**Calculated maximum atomic spin moment and maximum gap near the Fermi level of point defects in crystals that contain gallium**

These are my r2SCAN+D4 results from the unnamed code for 11 point defects in crystals that contain gallium, listing the maximum atomic spin moment and maximum gap near the Fermi level of each.

| crystal | crystal structure | defect | max. spin moment of an atom (μB) | max. gap near the Fermi level (eV) |
|---|---|---|---|---|
| Ca2Ga2O5 | Ima2 | P-doped, cell of 36 atoms | 0.36 | 1.08 |
| GaInN2 | R3m | In vacancy, cell of 27 atoms | 0.64 | 0.66 |
| Ga2TeSe2 | I4_1md | Bi-doped, cell of 30 atoms | 0.36 | 0.82 |
| Ga4P3N | P-4m2 | P interstitial, cell of 33 atoms | 0.10 | 0.53 |
| AlGaO3 | R3c | Al vacancy, cell of 39 atoms | 0.53 | 4.03 |
| GaN | zinc blende | Cl-doped, cell of 32 atoms | 0.00 | 1.66 |
| InGaZnO4 | Imma | Zn-on-In antisite, cell of 28 atoms | 0.13 | 1.97 |
| Ga3InS4 | P3m1 | Ga vacancy (site 1 of 3), cell of 31 atoms | 0.08 | 1.03 |
| AlGa3In2N6 | P3m1 | In vacancy (site 1 of 2), cell of 35 atoms | 0.57 | 0.24 |
| Ga2S3 | Cc | As-doped, cell of 40 atoms | 0.39 | 1.63 |
| Al2GaInN4 | Cm | C-doped, cell of 32 atoms | 0.33 | 1.35 |

The Al vacancy in AlGaO3 has the largest maximum gap near the Fermi level in the table at 4.03 eV, and the In vacancy in AlGa3In2N6 has the smallest maximum gap near the Fermi level at 0.24 eV. As far as I can tell, the maximum atomic spin moment doesn't follow the maximum gap near the Fermi level here, in either direction. Taking only the 3 crystals that contain oxygen, the average maximum gap near the Fermi level is 2.36 eV. The remaining crystals average 0.99 eV. Cl-doped GaN and As-doped Ga2S3 are a good example that a similar maximum gap near the Fermi level doesn't mean a similar maximum atomic spin moment. The maximum gap near the Fermi level values are 1.66 eV and 1.63 eV, the maximum atomic spin moment values 0.00 μB and 0.39 μB.